## On the energy above the bulk, work function and density of states near the Fermi level of single layers that contain bromine

The table lists the energy above the bulk, work function and density of states near the Fermi level of 10 single layers that contain bromine, calculated with PBE+D3(BJ) in VASP.

| crystal | energy above the bulk (J/m²) | work function (eV) | DOS within 0.2 eV of the Fermi level (states/eV per atom) |
|---|---|---|---|
| LaBr2 | 0.25 | 4.037 | 1.49 |
| CuBr2 | 0.30 | 5.981 | 0.89 |
| VBrO | 0.28 | 4.933 | 0.78 |
| TiBr3 | 0.25 | 4.963 | 0.75 |
| TiBrO | 0.33 | 4.769 | 0.53 |
| Ta3Br8 | 0.32 | 4.053 | 0.50 |
| ZrPbPBr | 0.42 | 4.203 | 0.42 |
| YCBr | 0.25 | 4.546 | 0.27 |
| ZrHfAs2Br2 | 0.45 | 4.864 | 0.22 |
| Sb4As3Br3 | 0.38 | 4.916 | 0.12 |

At the top of the range in work function stood CuBr2 with 5.981 eV, and at the bottom LaBr2 with 4.037 eV. In this set, the density of states near the Fermi level did not follow the work function in any recognisable pattern.